**Crystals that contain scandium: Young's modulus, transverse speed of sound and minimum direct gap**

What follows are calculated Young's modulus, transverse speed of sound and minimum direct gap for 13 crystals that contain scandium. I did the calculations in the unnamed code at the LDA level.

<table>
<tr><th>crystal</th><th>structure</th><th>Young's modulus (GPa)</th><th>transverse speed of sound (km/s)</th><th>minimum direct gap (eV)</th></tr>
<tr><td>Sc3GaInN5</td><td>R3m</td><td>301.03</td><td>4.437</td><td>1.627</td></tr>
<tr><td>YSc2In2N5</td><td>Imm2</td><td>298.37</td><td>4.256</td><td>0.908</td></tr>
<tr><td>ScAlO3</td><td>P6_3/mmc</td><td>282.03</td><td>5.253</td><td>4.626</td></tr>
<tr><td>ScAlO3</td><td>R-3</td><td>273.13</td><td>5.071</td><td>4.591</td></tr>
<tr><td>ScAlGa2O6</td><td>R3</td><td>266.26</td><td>4.378</td><td>4.069</td></tr>
<tr><td>Sc2AlInO6</td><td>R3</td><td>243.29</td><td>4.281</td><td>3.731</td></tr>
<tr><td>ScInO3</td><td>R-3</td><td>201.39</td><td>3.602</td><td>3.596</td></tr>
<tr><td>ScAlGa2O6</td><td>Cm</td><td>195.78</td><td>3.908</td><td>3.491</td></tr>
<tr><td>LaScNb2O8</td><td>C2</td><td>155.76</td><td>3.155</td><td>3.386</td></tr>
<tr><td>ScInCdO4</td><td>R3m</td><td>105.61</td><td>2.507</td><td>1.335</td></tr>
<tr><td>ScAlGa2S6</td><td>R3</td><td>95.45</td><td>3.098</td><td>1.550</td></tr>
<tr><td>ScAlGa2Se6</td><td>R3</td><td>72.29</td><td>2.232</td><td>0.844</td></tr>
<tr><td>ScPO4</td><td>I-4</td><td>46.09</td><td>2.978</td><td>5.155</td></tr>
</table>

Of all the crystals here, ScAlO3 (P6_3/mmc) has the highest transverse speed of sound, 5.253 km/s, and ScAlGa2Se6 the lowest transverse speed of sound, 2.232 km/s. As far as I can see, Young's modulus and transverse speed of sound tend to rise together here. I'd point out Sc3GaInN5 and ScAlO3 (P6_3/mmc) as a counterexample. Sc3GaInN5 has a Young's modulus of 301.03 GPa and ScAlO3 (P6_3/mmc) one of 282.03 GPa, while their transverse speeds of sound are 4.437 km/s and 5.253 km/s, so the transverse speed of sound of Sc3GaInN5 is lower.